Calculated minimum optical phonon frequency, maximum zone-centre phonon frequency without LO shift and volume per atom of crystals of space group P4/mmm

The table lists the minimum optical phonon frequency, maximum zone-centre phonon frequency without LO shift and volume per atom of 14 crystals of space group P4/mmm, which we calculate with PBE in VASP.

| crystal | min. optical phonon at Γ (cm⁻¹) | max. phonon at Γ, no LO shift (cm⁻¹) | volume per atom (Å³) |
|---|---|---|---|
| NbVC2 | 219.21 | 653.1 | 10.3 |
| LiMg6InO8 | 142.01 | 642.7 | 10.1 |
| RuW | 138.63 | 205.5 | 15.0 |
| HfTi3 | 97.27 | 218.2 | 18.6 |
| LiAlAg2 | 82.11 | 353.1 | 16.0 |
| Zn2CdNi | 57.10 | 199.7 | 15.4 |
| AlGa3 | 29.63 | 219.8 | 18.2 |
| In2BrCl | −36.28 | 125.5 | 30.3 |
| Cs2SnPbI6 | −36.63 | 107.4 | 51.4 |
| Sr2HfPbO6 | −82.67 | 730.8 | 14.9 |
| ZnCdO2 | −120.17 | 452.7 | 12.1 |
| La2ScGaO6 | −120.73 | 714.3 | 12.8 |
| NaBiS2 | −179.87 | 251.2 | 23.3 |
| CaHfSO2 | −195.11 | 529.1 | 17.1 |

In most cases, the crystal with the higher maximum zone-centre phonon frequency without LO shift has the smaller volume per atom. Compared with Zn2CdNi, NaBiS2 has a higher maximum zone-centre phonon frequency without LO shift (251.2 cm⁻¹ against 199.7 cm⁻¹) but a larger volume per atom (23.3 Å³ against 15.4 Å³), contrary to the trend. Averaged over the 5 crystals that contain oxygen, the maximum zone-centre phonon frequency without LO shift is 613.9 cm⁻¹, compared with 259.3 cm⁻¹ for the rest.

The table lists imaginary phonon frequencies with a negative sign. Where one appears, the structure is not stable in this form. Some of these crystals exist only on paper, and calculations of this kind do not tell whether the others can be made.